Listed below are 16 films with (001) faces that contain oxygen together with their ionisation energy and band gap, each obtained from an SCAN calculation in VASP. Each structure had already been relaxed with PBE, and these calculations were performed on the resulting geometries.

```
crystal,crystal structure,film,ionisation energy (eV),band gap (eV)
CaWO4(001),I4_1/a,8.6 Å,7.994,4.328
MgO(001),rock salt,17.0 Å,5.513,4.223
ZrHfO4(001),P2_1/c,10.8 Å,6.848,4.027
SiO2(001),P4_12_12,7.1 Å,8.490,3.934
PbCO3(001),Pnma,17.1 Å,6.302,3.663
ZrO2(001),I4_1/amd,13.5 Å,6.186,3.574
SiGeO4(001),P2_1/c,7.1 Å,7.594,3.566
Si5S2O8(001),–,"9 Å, S at the surface",7.384,3.261
Ga2Ge2O7(001),C2/c,9.3 Å,7.751,3.210
Si5Se2O8(001),–,"9 Å, Se at the surface",6.759,2.788
TiO2(001),Pbcn,7.4 Å,6.980,2.475
Mg2ZnO3(001),Immm,18.1 Å,4.601,1.918
Hf2Ge3O10(001),–,"7 Å, Hf at the surface",4.114,1.873
Si5Te2O8(001),–,"9 Å, Te at the surface",5.901,1.847
Si2Ge3O10(001),–,"7 Å, Si at the surface",7.979,0.979
GeO2(001),P4_2/mnm,7.3 Å,7.508,0.826
```

In terms of ionisation energy, SiO2(001) (8.490 eV) and Hf2Ge3O10(001) (4.114 eV) mark the two ends of the range. There is no evident trend linking the ionisation energy to the band gap across these entries.